## Calculated longitudinal speed of sound, volume per atom and effective hole mass for crystals of three elements

The longitudinal speed of sound, volume per atom and effective hole mass given here for 8 crystals of three elements were obtained by calculation, using PBE as implemented in GPAW. The column with the mean atomic mass is derived from the formula of each crystal rather than calculated.

| crystal | longitudinal speed of sound (km/s) | volume per atom (Å³) | hole mass (mₑ) | mean atomic mass (u) |
|---|---|---|---|---|
| KYC4 (C2/m) | 4.9 | 18.30 | 2.6 | 29 |
| AlIn2P3 (I-4m2) | 5.4 | 24.33 | 0.2 | 58 |
| AlInP2 (P-4m2) | 5.8 | 23.40 | 0.2 | 51 |
| Si4GeSn (I-4m2) | 6.2 | 23.29 | 0.1 | 51 |
| YAlN2 (P3m1) | 6.7 | 14.35 | 1.9 | 36 |
| Zr3GeO8 (Cmmm) | 7.8 | 12.16 | 2.1 | 40 |
| SiGeO4 (Cmmm) | 9.4 | 8.93 | 1.3 | 27 |
| Si5SnC6 (P31m) | 10.1 | 11.37 | 0.6 | 28 |

Looking at the volume per atom and the longitudinal speed of sound side by side, one tends to fall as the other rises. Not every pair follows the trend. AlInP2, whose volume per atom is larger than that of KYC4 (23.40 Å³ versus 18.30 Å³), has a longitudinal speed of sound of 5.8 km/s, which is higher than the 4.9 km/s found for KYC4. Averaged over the 3 crystals that contain silicon, the longitudinal speed of sound is 8.6 km/s. For the remaining crystals the mean is 6.1 km/s.